## Crystals that contain antimony: minimum direct gaps

Using HSE06 as implemented in VASP, the minimum direct gaps of 8 crystals that contain antimony were calculated. The results are shown below. Before these calculations, the structures were relaxed with PBE+D3(BJ). The column for mean atomic mass needs no calculation, since it follows from the chemical formula.

<table>
<tr><th>crystal</th><th>mean atomic mass (u)</th><th>minimum direct gap (eV)</th></tr>
<tr><td>BiSbTe2Se (Pm)</td><td>133</td><td>0.370</td></tr>
<tr><td>Sb2TeSe2 (R-3m)</td><td>106</td><td>0.401</td></tr>
<tr><td>Sb2S3 (R-3m)</td><td>68</td><td>0.555</td></tr>
<tr><td>ScSb3Te5Se (Pm)</td><td>113</td><td>0.792</td></tr>
<tr><td>Sb2Se3 (Pnma)</td><td>96</td><td>1.278</td></tr>
<tr><td>LiNbSb2O6 (P4mm)</td><td>44</td><td>2.063</td></tr>
<tr><td>KNbSb2O6 (P4mm)</td><td>47</td><td>2.142</td></tr>
<tr><td>NaNbSb2O6 (P4mm)</td><td>46</td><td>2.175</td></tr>
</table>

- NaNbSb2O6 shows the largest minimum direct gap in the table (2.175 eV), while the smallest belongs to BiSbTe2Se (0.370 eV).
- Where the minimum direct gap is larger, the mean atomic mass is mostly lower.
- ScSb3Te5Se goes against this trend. Its minimum direct gap is larger than that of Sb2TeSe2, 0.792 eV against 0.401 eV. Yet its mean atomic mass is higher, 113 u against 106 u.
- For LiNbSb2O6 2.063 eV, NaNbSb2O6 2.175 eV, KNbSb2O6 2.142 eV, where a single element moves down its group, the minimum direct gap goes up at some steps and down at others.